Results for films with (001) faces that contain indium: mean nearest-neighbour distance, band gap and surface energy

Calculated values of mean nearest-neighbour distance, band gap and surface energy are given below for 11 films with (001) faces that contain indium. All were obtained with r2SCAN in VASP 6.6.1.

```
crystal,crystal structure,film,mean nearest-neighbour distance (Å),band gap (eV),surface energy (J/m²)
NbInO4(001),P2/c,5.1 Å,1.907,3.1,1.25
InI(001),Cmcm,4.7 Å,3.158,2.3,0.12
InCl(001),Cmcm,9.0 Å,2.801,2.2,0.13
AlGaInN3(001),P2_1,9.8 Å,1.899,2.0,2.12
LiInSi2O6(001),C2/c,5.1 Å,1.682,1.8,1.45
InAs(001),Pa-3,11.1 Å,2.600,0.6,0.46
In(001),I4/mmm,6.7 Å,3.288,0.0,0.38
Ta4InTe4Se4(001),F-43m,11.0 Å,2.609,0.0,0.20
In3Ru(001),P4_2/mnm,10.8 Å,2.678,0.0,1.44
In2Ni3Sb2(001),C2/m,5.0 Å,2.549,0.0,0.55
InN(001),rock salt,11.6 Å,2.319,0.0,0.99
```

The mean nearest-neighbour distance and the band gap do not appear to be related in any clear way here.